## Calculated effective hole mass and minimum direct gap of crystals of space group Cm

Here 10 crystals of space group Cm are compared by their effective hole mass and minimum direct gap, each value calculated with MS2 as implemented in VASP. Structural relaxation was not part of these runs: it had been done before with r2SCAN.

| crystal | hole mass (mₑ) | minimum direct gap (eV) |
|---|---|---|
| ZnCd6Te6Se | 0.19 | 0.9 |
| AlGa2As2P | 0.22 | 1.8 |
| Ge3SnTe4 | 0.19 | 0.5 |
| Al3Ga3Sb4As2 | 0.18 | 0.7 |
| Al4Sb2AsP | 0.26 | 1.0 |
| MgCd6Te6Se | 0.23 | 1.1 |
| Zn5HgTe6 | 0.19 | 1.0 |
| AlGa2SbAs2 | 0.15 | 1.0 |
| Cd6HgTe6Se | 0.15 | 0.6 |
| Zn2SeS | 0.44 | 2.0 |

The 3 crystals that contain zinc have a mean effective hole mass of 0.27 mₑ. The others average 0.20 mₑ. If the rows are compared pairwise, the one with the larger effective hole mass usually also has the larger minimum direct gap. Compare Ge3SnTe4 with AlGa2SbAs2. With 0.19 mₑ against 0.15 mₑ, Ge3SnTe4 has the larger effective hole mass, and still its minimum direct gap is smaller: 0.5 eV against 1.0 eV.

Not all of the crystals here need be makeable, and calculations of this kind cannot settle that. Some exist only on paper.